The following table covers 10 crystals with the rock-salt structure. Their lattice parameter a and density are not measured values but results of CHGNet 0.3.0 calculations that I carried out with the chgnet package. The mean atomic mass follows directly from the formula and does not depend on the calculations.

\begin{tabular}{lrrr}
\hline
crystal & a (Å) & density (g/cm³) & mean atomic mass (u) \\
\hline
MgO & 4.26 & 3.5 & 20.15 \\
LaS & 5.88 & 5.6 & 85.48 \\
NdS & 5.75 & 6.2 & 88.15 \\
GaN & 4.28 & 7.1 & 41.87 \\
SiPb & 5.97 & 7.3 & 117.64 \\
InN & 4.73 & 8.1 & 64.41 \\
ErAs & 5.77 & 8.4 & 121.09 \\
MoC & 4.38 & 8.5 & 53.98 \\
HgS & 5.58 & 8.9 & 116.33 \\
TaC & 4.48 & 14.2 & 96.48 \\
\hline
\end{tabular}

A higher mean atomic mass usually goes together with a larger lattice parameter a in this table. Compared with LaS, HgS has a higher mean atomic mass, 116.33 u against 85.48 u. Its lattice parameter a, however, is smaller: 5.58 Å for HgS and 5.88 Å for LaS. The mean lattice parameter a is 5.74 Å for the 3 crystals that contain sulfur and 4.84 Å for the others. The lattice parameter a ranges from 4.26 Å for MgO to 5.97 Å for SiPb.